**Films with (110) faces compared by band gap, mean nearest-neighbour distance and ionisation energy**

Listed below are band gap, mean nearest-neighbour distance and ionisation energy of 8 films with (110) faces. Every value was calculated with PBE+D4 using CP2K.

| crystal | crystal structure | film | band gap (eV) | mean nearest-neighbour distance (Å) | ionisation energy (eV) |
|---|---|---|---|---|---|
| CaSO4(110) | F-43m | 9.0 Å | 3.9 | 1.61 | 6.6 |
| GaP(110) | zinc blende | 5.8 Å | 0.4 | 2.35 | 5.3 |
| InP(110) | – | 10 Å, P at the surface | 1.1 | 2.54 | 5.1 |
| In5Sb2P3(110) | – | 10 Å, Sb at the surface | 0.2 | 2.58 | 4.1 |
| CdSe(110) | zinc blende | 10.9 Å | 1.3 | 2.63 | 5.7 |
| Cd3TeSe2(110) | – | 13 Å, Te at the surface | 0.9 | 2.66 | 5.2 |
| SrCaSbI(110) | P4/mmm | 6.6 Å | 0.9 | 3.19 | 3.9 |
| KCl(110) | CsCl type | 13.6 Å | 4.3 | 3.26 | 5.4 |

As a rule, a higher ionisation energy goes with a larger band gap in this table. GaP(110) runs against this: its ionisation energy is higher than that of InP(110) (5.3 eV against 5.1 eV), yet its band gap, 0.4 eV, is smaller than the 1.1 eV of InP(110). With 4.3 eV, KCl(110) has the largest band gap in the table, while In5Sb2P3(110) has the smallest, 0.2 eV. On average, the band gap is 0.6 eV for the 3 crystals that contain phosphorus and 2.3 eV for the others. A clear contrast appears between GaP(110) and KCl(110): nearly equal in ionisation energy (5.3 eV, 5.4 eV), they differ in band gap (0.4 eV, 4.3 eV).